The table lists the minimum direct gaps of 6 crystals of space group R-3, calculated with rSCAN in VASP. The calculations used structures that had previously been relaxed with r2SCAN. The mean atomic mass in the table is not a result of the calculations. It follows directly from the chemical formula.

```
crystal      mean atomic mass (u)  minimum direct gap (eV)
SrTiO3                      36.70                      4.1
NaSbO3                      38.55                      3.7
La4ZrSi2O12                 47.11                      4.3
La2ZnNiO6                   49.79                      1.4
La2CdNiO6                   54.49                      1.6
La2NiHgO6                   63.31                      1.3
```

Across the table, the minimum direct gap spans from 1.3 eV for La2NiHgO6 up to 4.3 eV for La4ZrSi2O12. In most cases, the crystals with the higher mean atomic mass have the smaller minimum direct gap. The tendency does not hold for La4ZrSi2O12 and SrTiO3. Although La4ZrSi2O12 has a higher mean atomic mass, 47.11 u compared with 36.70 u, its minimum direct gap of 4.3 eV is larger than the 4.1 eV of SrTiO3. Separating the 3 crystals that contain nickel from the rest gives mean minimum direct gap values of 1.4 eV and 4.0 eV, respectively.